Mean nearest-neighbour distance and band gap of crystals of space group Pmma

The table below collects the mean nearest-neighbour distance and band gap for 9 crystals of space group Pmma, computed with LDA in SIESTA 5.4.2. One column doesn't come from the calculations at all. The mean atomic mass follows directly from each formula. So with LDA, expect band gaps that are usually below what is measured.

\begin{tabular}{lrrr}
\hline
crystal & mean nearest-neighbour distance (Å) & mean atomic mass (u) & band gap (eV) \\
\hline
TiSiO4 & 1.671 & 23.32 & 3.4 \\
LiSbTe2 & 2.965 & 95.97 & 0.0 \\
ZrSiO4 & 1.719 & 30.55 & 4.2 \\
HfSiO4 & 1.711 & 45.10 & 4.5 \\
SiGe & 2.379 & 50.36 & 0.3 \\
NbIr & 2.730 & 142.56 & 0.0 \\
Si3Ge & 2.363 & 39.22 & 0.4 \\
GeSn & 2.587 & 95.67 & 0.0 \\
AgW & 2.672 & 145.86 & 0.0 \\
\hline
\end{tabular}

Most of the time, the crystal with the larger mean nearest-neighbour distance is the one with the smaller band gap. Not every pair fits. With 1.719 Å, ZrSiO4 has a larger mean nearest-neighbour distance than TiSiO4 (1.671 Å), and still its band gap of 4.2 eV is larger than that of TiSiO4, 3.4 eV. If we take just the 3 crystals that contain oxygen, their band gap averages 4.0 eV, against 0.1 eV for the other crystals. Here is a group trend. Moving one element down its column of the periodic table, the band gap grows each time: TiSiO4 3.4 eV, ZrSiO4 4.2 eV, HfSiO4 4.5 eV.